Calculations with LDA in Quantum ESPRESSO 7.5 gave the density and volume per atom shown here. The set covers 20 crystals of space group Pm-3n.

| crystal | density (g/cm³) | volume per atom (Å³) |
|---|---|---|
| Ti3Sn | 6.5 | 16.77 |
| Zr3Au | 9.9 | 19.70 |
| Cr3Sn | 8.8 | 12.91 |
| IrMo3 | 13.5 | 14.80 |
| Mo3Ge | 10.3 | 14.49 |
| Al3Pt | 7.8 | 14.71 |
| Mo3Si | 9.3 | 14.11 |
| V3Pt | 11.0 | 13.09 |
| Cr3Si | 7.0 | 10.87 |
| Ti3Au | 9.1 | 15.52 |
| Ti3In | 6.4 | 16.71 |
| Ti3Pt | 9.4 | 15.00 |
| Zr3Hg | 9.6 | 20.45 |
| GaMo3 | 10.2 | 14.52 |
| Nb3Ir | 11.9 | 16.38 |
| Ga3Pt | 11.2 | 15.04 |
| PtMo3 | 13.4 | 14.97 |
| Cr3Ga | 8.3 | 11.34 |
| V3Ir | 11.1 | 12.91 |
| Cr3Ge | 8.4 | 11.32 |

The volume per atom spans from 10.87 Å³ for Cr3Si to 20.45 Å³ for Zr3Hg. In this set, the density does not follow the volume per atom. Rule used here: density = mean atomic mass / volume per atom. Units are u and Å³. The factor 1.6605 converts the result to g/cm³. Cr3Si 10.87 Å³, Cr3Ge 11.32 Å³, Cr3Sn 12.91 Å³. Here one element moves down its group, and the volume per atom rises each time.